# Crystals of three elements and their calculated Poisson's ratio, transverse speed of sound and elastic constant C44

In a series of SIESTA calculations with RPBE, the Poisson's ratio, transverse speed of sound and elastic constant C44 were determined for 11 crystals of three elements, and the table summarizes the outcome. The mean atomic mass in the table is not a result of the calculations but follows directly from the chemical formula.

```json
[
  {"crystal": "CaPdBr6", "structure": "R-3", "mean atomic mass (u)": 78.24, "Poisson's ratio": 0.33, "transverse speed of sound (km/s)": 1.38, "C44 (GPa)": 10.51},
  {"crystal": "CsCdCl3", "structure": "cubic perovskite", "mean atomic mass (u)": 70.33, "Poisson's ratio": 0.30, "transverse speed of sound (km/s)": 1.89, "C44 (GPa)": 10.99},
  {"crystal": "Lu2Mg9Sc", "structure": "P-3m1", "mean atomic mass (u)": 51.14, "Poisson's ratio": 0.33, "transverse speed of sound (km/s)": 2.11, "C44 (GPa)": 15.07},
  {"crystal": "Hf2SN2", "structure": "P6_3/mmc", "mean atomic mass (u)": 83.41, "Poisson's ratio": 0.32, "transverse speed of sound (km/s)": 2.71, "C44 (GPa)": 69.05},
  {"crystal": "HfNbCl6", "structure": "Fm-3m", "mean atomic mass (u)": 60.51, "Poisson's ratio": 0.29, "transverse speed of sound (km/s)": 2.76, "C44 (GPa)": 13.60},
  {"crystal": "TiNbCl6", "structure": "Fm-3m", "mean atomic mass (u)": 44.18, "Poisson's ratio": 0.28, "transverse speed of sound (km/s)": 3.17, "C44 (GPa)": 16.54},
  {"crystal": "ScInO3", "structure": "R32", "mean atomic mass (u)": 41.55, "Poisson's ratio": 0.31, "transverse speed of sound (km/s)": 3.44, "C44 (GPa)": 60.25},
  {"crystal": "TaNbC2", "structure": "P4/mmm", "mean atomic mass (u)": 74.47, "Poisson's ratio": 0.24, "transverse speed of sound (km/s)": 4.24, "C44 (GPa)": 166.17},
  {"crystal": "HfNbC2", "structure": "P4/mmm", "mean atomic mass (u)": 73.85, "Poisson's ratio": 0.21, "transverse speed of sound (km/s)": 4.34, "C44 (GPa)": 176.18},
  {"crystal": "Sc3GaC", "structure": "Pm-3m", "mean atomic mass (u)": 43.32, "Poisson's ratio": 0.16, "transverse speed of sound (km/s)": 4.60, "C44 (GPa)": 78.42},
  {"crystal": "TiMoN2", "structure": "P-3m1", "mean atomic mass (u)": 42.96, "Poisson's ratio": 0.22, "transverse speed of sound (km/s)": 5.35, "C44 (GPa)": 228.51}
]
```

The mean Poisson's ratio amounts to 0.20 among the 3 crystals that contain carbon and to 0.30 among the remaining ones. On the whole, the Poisson's ratio is lower where the transverse speed of sound is higher, even if not every pair of crystals follows this pattern. Not all crystals follow the trend, as Hf2SN2 and CsCdCl3 show. The transverse speed of sound is higher for Hf2SN2 (2.71 km/s versus 1.89 km/s), but the Poisson's ratio of Hf2SN2, 0.32, is higher than that of CsCdCl3, 0.30.